## Calculated minimum direct gap and formation energy of crystals of space group Pmm2

This exercise uses calculated data for 13 crystals of space group Pmm2. The table gives minimum direct gap and formation energy, obtained with PBEsol in GPAW.

| crystal | minimum direct gap (eV) | formation energy (eV/atom) |
|---|---|---|
| SrHfTiPbO6 | 2.874 | -2.88 |
| ZrHfSn2O6 | 1.928 | -2.50 |
| HfTiGe2O8 | 2.226 | -2.33 |
| Ba3SrSn4O12 | 1.287 | -2.30 |
| Ba3MgSn4O12 | 1.378 | -2.17 |
| W3MoO12 | 0.304 | -2.13 |
| LaVPb2O6 | 1.335 | -2.07 |
| Nb2AgBiO6 | 0.367 | -1.88 |
| YAgSO | 1.053 | -1.68 |
| Li2HfPbSe4 | 0.576 | -1.03 |
| MgZnHg2Se4 | 0.152 | -0.57 |
| Zn4Te3S | 0.931 | -0.47 |
| Zn8Te7Se | 1.029 | -0.43 |

The largest minimum direct gap in the table belongs to SrHfTiPbO6, at 2.874 eV. The smallest belongs to MgZnHg2Se4, at 0.152 eV. A tendency appears when we sort by the formation energy. As the formation energy becomes higher, the minimum direct gap mostly becomes smaller. An example against the trend is Zn8Te7Se compared with W3MoO12. With -0.43 eV/atom against -2.13 eV/atom, Zn8Te7Se has the higher formation energy. Its minimum direct gap, however, is larger: 1.029 eV against 0.304 eV. Likewise, Zn4Te3S does not follow the tendency when set beside Nb2AgBiO6. Its formation energy of -0.47 eV/atom is higher than the -1.88 eV/atom of Nb2AgBiO6. Its minimum direct gap of 0.931 eV is nevertheless larger than the 0.367 eV of Nb2AgBiO6. We now average the minimum direct gap over two groups. For the 4 crystals that contain hafnium, the mean is 1.901 eV. For all others it is 0.871 eV.